We look at 9 crystals that contain silicon in this table. The columns hold the Debye temperature, formation energy and Young's modulus. Every value was calculated with UPET 0.3.1 using PET-OMAD-S.

```json
[
  {"crystal": "Pd4Si3Ge", "structure": "Pm", "elastic Debye temperature (K)": 359.50, "formation energy (eV/atom)": -0.59, "Young's modulus (GPa)": 152.1},
  {"crystal": "ZrNbPd2Si4", "structure": "Pm", "elastic Debye temperature (K)": 340.01, "formation energy (eV/atom)": -0.55, "Young's modulus (GPa)": 119.6},
  {"crystal": "W2MoSi5Ge", "structure": "Cm", "elastic Debye temperature (K)": 575.92, "formation energy (eV/atom)": -0.42, "Young's modulus (GPa)": 380.8},
  {"crystal": "Nb2SiN", "structure": "P4/mmm", "elastic Debye temperature (K)": 481.16, "formation energy (eV/atom)": -0.31, "Young's modulus (GPa)": 217.2},
  {"crystal": "Ta12Si2GeSn", "structure": "Fm-3", "elastic Debye temperature (K)": 305.88, "formation energy (eV/atom)": -0.23, "Young's modulus (GPa)": 216.2},
  {"crystal": "PdWSi", "structure": "Cm", "elastic Debye temperature (K)": 326.55, "formation energy (eV/atom)": -0.19, "Young's modulus (GPa)": 187.6},
  {"crystal": "Si4SnC5", "structure": "I-4m2", "elastic Debye temperature (K)": 860.30, "formation energy (eV/atom)": 0.00, "Young's modulus (GPa)": 353.7},
  {"crystal": "SiGe2Sn3", "structure": "Imm2", "elastic Debye temperature (K)": 222.34, "formation energy (eV/atom)": 0.09, "Young's modulus (GPa)": 56.7},
  {"crystal": "SiGe2Pb", "structure": "Cm", "elastic Debye temperature (K)": 232.81, "formation energy (eV/atom)": 0.20, "Young's modulus (GPa)": 67.4}
]
```

- Which crystal has the highest Young's modulus? It is W2MoSi5Ge, at 380.8 GPa. The lowest belongs to SiGe2Sn3, at 56.7 GPa.
- There is a trend here. As the Debye temperature goes up, the Young's modulus tends to go up too. Expect some exceptions.
- Here is a case that breaks the rule. Pd4Si3Ge has a Debye temperature of 359.50 K, Ta12Si2GeSn one of 305.88 K. So the Debye temperature is higher for Pd4Si3Ge. Its Young's modulus is 152.1 GPa, though, and that is lower than 216.2 GPa for Ta12Si2GeSn.